# Computed minimum direct gap and volume per atom of crystals that contain niobium

The calculations covered 6 crystals that contain niobium. They were done in GPAW with LDA. The table records the minimum direct gap and volume per atom for each.

| crystal | minimum direct gap (eV) | volume per atom (Å³) |
|---|---|---|
| Li3NbO4 (I-43m) | 4.12 | 8.90 |
| LiNbO3 (cubic perovskite) | 2.49 | 11.69 |
| NaNbO3 (cubic perovskite) | 2.43 | 11.83 |
| KNbO3 (cubic perovskite) | 2.20 | 12.21 |
| NbCu3S4 (P-43m) | 2.10 | 19.18 |
| RbNbO3 (cubic perovskite) | 1.97 | 12.62 |

Minimum direct gap and volume per atom tended to move in opposite directions. A larger minimum direct gap usually came with a smaller volume per atom. An exception appeared with NbCu3S4. Its minimum direct gap of 2.10 eV exceeded the 1.97 eV of RbNbO3. Its volume per atom of 19.18 Å³ was nonetheless larger than that of RbNbO3, which was 12.62 Å³. We followed one group downward: LiNbO3 2.49 eV, NaNbO3 2.43 eV, KNbO3 2.20 eV, RbNbO3 1.97 eV. The minimum direct gap dropped at each step. The volumes came from LDA, which usually gives them slightly too small. The densities are slightly too high as a result.